## Table of work function and surface energy for films that contain copper

For 13 films that contain copper, we calculated the work function and surface energy with r2SCAN in the unnamed code, and the results are collected below.

| crystal | crystal structure | film | work function (eV) | surface energy (J/m²) |
|---|---|---|---|---|
| CuPd(110) | CsCl type | 14.7 Å | 5.0 | 1.63 |
| CuAu(11-20) | WC type | 5.7 Å | 4.9 | 1.14 |
| Al2NiCu(110) | P4/mmm | 6.1 Å | 4.8 | 1.48 |
| CoCuGe2(100) | Pmn2_1 | 3.5 Å | 4.8 | 1.24 |
| Al5NiCu4(010) | Cm | 6.1 Å | 4.8 | 1.58 |
| Cu3Ge(10-10) | P6_3/mmc | 13.6 Å | 4.7 | 1.11 |
| Al2Cu(110) | antifluorite | 12.3 Å | 4.6 | 1.46 |
| CoCuSn2(10-10) | P-3m1 | 3.4 Å | 4.6 | 1.12 |
| CuAuSn2(11-20) | P312 | 3.7 Å | 4.5 | 0.60 |
| Al3Cu(010) | C2/m | 9.8 Å | 4.2 | 1.02 |
| AlCuAg(100) | Imm2 | 7.6 Å | 4.2 | 1.42 |
| Ca2CuO3(100) | Immm | 8.1 Å | 3.4 | 1.68 |
| YCu(110) | CsCl type | 14.5 Å | 3.3 | 1.19 |

Set against each other, the surface energy and the work function of these crystals show no clear connection. Of all the entries, CuPd(110) comes out with the largest work function (5.0 eV) and YCu(110) with the smallest work function (3.3 eV).